The table lists Poisson's ratio, elastic constant C12 and Young's modulus for 6 crystals of space group P4/mmm that contain phosphorus. I calculated all values with PBEsol in GPAW.

```
crystal    Poisson's ratio  C12 (GPa)  Young's modulus (GPa)
CsBe4P3             0.1911       9.53                  104.4
CsMg4P3             0.2259      16.18                   52.1
CsMg4As2P           0.2178      15.37                   50.5
CsCd4P3             0.2719      18.33                   46.3
RbMg4As2P           0.2532      14.60                   43.0
KMg4As2P            0.3161      14.14                   31.9
```

A higher Poisson's ratio tends to go with a lower Young's modulus, though not in every case. CsMg4P3 and CsMg4As2P go against this. CsMg4P3 has the higher Poisson's ratio (0.2259 against 0.2178), yet its Young's modulus is higher: 52.1 GPa against 50.5 GPa. KMg4As2P has the highest Poisson's ratio in the table, 0.3161. CsBe4P3 has the lowest, 0.1911. The Poisson's ratio decreases steadily along KMg4As2P 0.3161, RbMg4As2P 0.2532, CsMg4As2P 0.2178, where only one element changes, down its group. I cannot tell from these calculations whether every crystal here can be made. Some of them exist only on paper.